The table below lists change in volume per atom, maximum gap near the Fermi level and distance to the site's neighbours for 8 point defects in crystals that contain zinc, calculated with vdW-DF-cx in SIESTA.

| crystal | crystal structure | defect | change in volume (%) | max. gap near the Fermi level (eV) | mean distance to neighbours (Å) |
|---|---|---|---|---|---|
| HgZnTe2 | I-42d | Sb-doped, cell of 32 atoms | −0.33 | 0.4 | 2.6517 |
| Zn3AlInO6 | R3m | 16.7% Cl | 12.86 | 0.5 | 2.6060 |
| Mg5ZnSe6 | Cmmm | 16.7% Br | 3.46 | 0.9 | 2.8319 |
| Zn4CdSe2S3 | R3m | As-doped, cell of 30 atoms | −0.26 | 1.1 | 2.4025 |
| Zn2SeS | P3m1 | 5.56% Al | 1.63 | 1.3 | 2.3733 |
| MgZn3O4 | Pm | 16.7% Al | 0.54 | 1.3 | 1.8348 |
| ZnCd3S4 | P-43m | Al-doped, cell of 32 atoms | 1.26 | 1.3 | 2.3198 |
| Zn3MoN4 | Pmn2_1 | O-doped, cell of 32 atoms | 0.35 | 2.1 | 2.0706 |

At the top of the maximum gap near the Fermi level range is O-doped Zn3MoN4 with 2.1 eV. At the bottom is Sb-doped HgZnTe2 with 0.4 eV. In most pairs of crystals, the one with the larger maximum gap near the Fermi level has the smaller distance to the site's neighbours. Compare Mg5ZnSe6 with 16.7% Br and Sb-doped HgZnTe2: Mg5ZnSe6 with 16.7% Br has the larger maximum gap near the Fermi level (0.9 eV, 0.4 eV), yet its distance to the site's neighbours of 2.8319 Å is larger than that of Sb-doped HgZnTe2, 2.6517 Å.